Change in volume per atom and density of states near the Fermi level of point defects in crystals that contain tin

Here are 6 point defects in crystals that contain tin with their change in volume per atom and density of states near the Fermi level. The values come from PBE calculations run in CP2K 2026.2.

```
crystal    crystal structure                                          defect  change in volume (%)  DOS within 0.4 eV of the Fermi level (states/eV per atom)
GeSn7                  P-43m                      In-doped, cell of 32 atoms                  0.87                                                        0.1
SiGe2Sn                 P3m1  25% As, +2% biaxial strain in the (0001) plane                  2.46                                                        0.4
InAg5Sn2                Pmm2                                          25% Ga                 −2.40                                                        0.3
ZnSnAs2                  R3m                                        7.14% Se                  1.15                                                        0.1
SiGeSn2                  R3m                                        14.3% Sb                  2.28                                                        0.2
Si3GeSnC3               P3m1                                         16.7% N                  0.77                                                        0.2
```

The change in volume per atom runs from −2.40 % for InAg5Sn2 with 25% Ga up to 2.46 % for SiGe2Sn with 25% As. Change in volume per atom and density of states near the Fermi level don't follow each other in any obvious way here. Splitting the table: 3 crystals contain silicon, and their mean change in volume per atom is 1.84 %, against −0.13 % for the remaining ones.